### Cobalt interstitials: density of states near the Fermi level and defect formation energy

I ran 7 cobalt interstitials through GPAW at the PBEsol level. The table gives their density of states near the Fermi level and defect formation energy.

```
crystal    crystal structure                             defect  DOS within 0.4 eV of the Fermi level (states/eV per atom)  defect formation energy (eV)
CoNi3Si8                Pmmm  Co interstitial, cell of 25 atoms                                                       0.21                         0.024
CoNiSi4                 R-3m  Co interstitial, cell of 25 atoms                                                       0.22                         0.169
Co3NiSi8                Cmmm  Co interstitial, cell of 25 atoms                                                       0.28                        -0.051
CaAl9CoAu              P-6m2  Co interstitial, cell of 25 atoms                                                       0.33                        -0.146
CoSi2               fluorite  Co interstitial, cell of 25 atoms                                                       0.35                         1.276
CoWSi4                P4/mmm  Co interstitial, cell of 25 atoms                                                       0.36                        -0.577
Al5Co2              P6_3/mmc  Co interstitial, cell of 29 atoms                                                       0.39                         0.627
```

For defect formation energy, the Co interstitial in CoSi2 is at the top with 1.276 eV. The Co interstitial in CoWSi4 is at the bottom with -0.577 eV. In this set, density of states near the Fermi level and defect formation energy look unrelated.